### Comparing point defects in crystals that contain antimony by maximum gap near the Fermi level, outward shift of the neighbours and maximum shift of a host atom

Here are 9 point defects in crystals that contain antimony, each with its maximum gap near the Fermi level, outward shift of the neighbours and maximum shift of a host atom as calculated using PBEsol in VASP 6.6.1.

| crystal | crystal structure | defect | max. gap near the Fermi level (eV) | mean outward shift of neighbours (Å) | max. shift of a host atom (Å) |
|---|---|---|---|---|---|
| InBi2SbTe6 | – | Sb-on-Bi antisite (site 1 of 2), sheet, cell of 20 atoms | 0.301 | -0.05 | 0.08 |
| CoSbS | P2_13 | Sb-on-S antisite, cell of 24 atoms | 0.229 | 0.13 | 0.14 |
| Tl3SbS3 | R3m | S-on-Sb antisite, cell of 28 atoms | 0.806 | -0.14 | 0.15 |
| Sb2Te2Se | – | Te vacancy, sheet, cell of 34 atoms | 0.386 | -0.12 | 0.16 |
| YPtSb | half-Heusler | Pt vacancy, cell of 23 atoms | 0.212 | -0.07 | 0.17 |
| Sb4Te3Se2S | – | Te-on-Se antisite (6-fold site), sheet, cell of 20 atoms | 0.731 | 0.09 | 0.20 |
| Al5SbAs2P2 | Imm2 | Sb-on-Al antisite (next to 4 As), cell of 30 atoms | 0.283 | 0.27 | 0.30 |
| Sb3AsSe3 | R3m | Sb-on-Se antisite, cell of 28 atoms | 0.237 | 0.09 | 0.30 |
| Al3Sb2As | Imm2 | Sb-on-Al antisite (next to 1 As and 3 Sb), cell of 30 atoms | 0.484 | 0.26 | 0.36 |

There is no obvious pattern linking the outward shift of the neighbours to the maximum gap near the Fermi level in this set. The maximum gap near the Fermi level spans the range from 0.212 eV for the Pt vacancy in YPtSb to 0.806 eV for the S-on-Sb antisite in Tl3SbS3.